**Results for films that contain tellurium: electron affinity, ionisation energy and minimum direct gap**

For each of 12 films that contain tellurium, we calculated the electron affinity, ionisation energy and minimum direct gap with LAK, using VASP 6.6.1, and the results are collected in the table below. Before these calculations, the structures had been relaxed with another method, r2SCAN.

\begin{tabular}{lrrrrr}
\hline
crystal & crystal structure & film & electron affinity (eV) & ionisation energy (eV) & minimum direct gap (eV) \\
\hline
BaSrTe2(001) & – & 13 Å, Ba at the surface & 2.2 & 4.2 & 2.1 \\
SnPbTeSe(100) & P4/nmm & 4.4 Å & 3.4 & 4.7 & 1.4 \\
Pb3TeSe2(001) & Immm & 13.2 Å & 3.4 & 4.8 & 1.4 \\
GeSnTeSe(11-20) & R3m & 8.4 Å & 3.9 & 4.9 & 1.1 \\
Ge2SnTe2Se(11-20) & P3m1 & 8.4 Å & 3.9 & 4.9 & 1.1 \\
GeTe(11-20) & R3m & 6.3 Å & 4.2 & 5.0 & 0.8 \\
Ge6TeSe5(010) & Cm & 11.9 Å & 4.0 & 5.1 & 1.3 \\
ZnTe(110) & zinc blende & 17.1 Å & 3.1 & 5.4 & 2.2 \\
HgCdTe2(11-20) & P3m1 & 9.2 Å & 3.9 & 5.4 & 1.4 \\
ZnHgTeSe(11-20) & P3m1 & 4.3 Å & 3.6 & 5.8 & 2.2 \\
Cd2TeSe(11-20) & P3m1 & 8.9 Å & 3.8 & 5.8 & 2.0 \\
MgCd2Te2Se(010) & Cm & 4.5 Å & 3.3 & 5.9 & 2.7 \\
\hline
\end{tabular}

At one end of the range is GeTe(11-20), whose electron affinity is largest in the table at 4.2 eV, and at the other end is BaSrTe2(001), whose electron affinity is smallest, at 2.2 eV. As a rule, though not without exceptions, the crystals whose minimum direct gap is larger have a smaller electron affinity. One exception is worth pointing out: Cd2TeSe(11-20) has a larger minimum direct gap than SnPbTeSe(100) (2.0 eV against 1.4 eV), but its electron affinity is larger, 3.8 eV compared with 3.4 eV. Taking the mean electron affinity of the 4 crystals that contain germanium gives 4.0 eV, and the same mean for all the others gives 3.3 eV.